Below are the Fermi velocity and density of states at the Fermi level of 6 crystals that contain molybdenum. They come from PBEsol calculations in FLEUR MaX-R8.1. The structures come from an earlier relaxation with PBE. The mean atomic mass follows directly from the composition. It is not computed.

| crystal | mean atomic mass (u) | mean Fermi velocity (×10⁵ m/s) | DOS at the Fermi level (states/eV per atom) |
|---|---|---|---|
| TiMo (Cmmm) | 72 | 4.4 | 1.200 |
| NbAlMo2 (Heusler) | 78 | 4.2 | 0.872 |
| TiMo (CsCl type) | 72 | 4.1 | 1.899 |
| TiNbMo2 (Heusler) | 83 | 4.8 | 1.197 |
| TiMo (R-3m) | 72 | 4.1 | 1.304 |
| TaMo (Cmmm) | 138 | 6.6 | 0.705 |

Crystals with a higher Fermi velocity tend to have a higher mean atomic mass. TiMo (Cmmm) and NbAlMo2 go against this trend. The Fermi velocity of TiMo (Cmmm) is higher (4.4 ×10⁵ m/s against 4.2 ×10⁵ m/s). Yet its mean atomic mass is lower: 72 u against 78 u.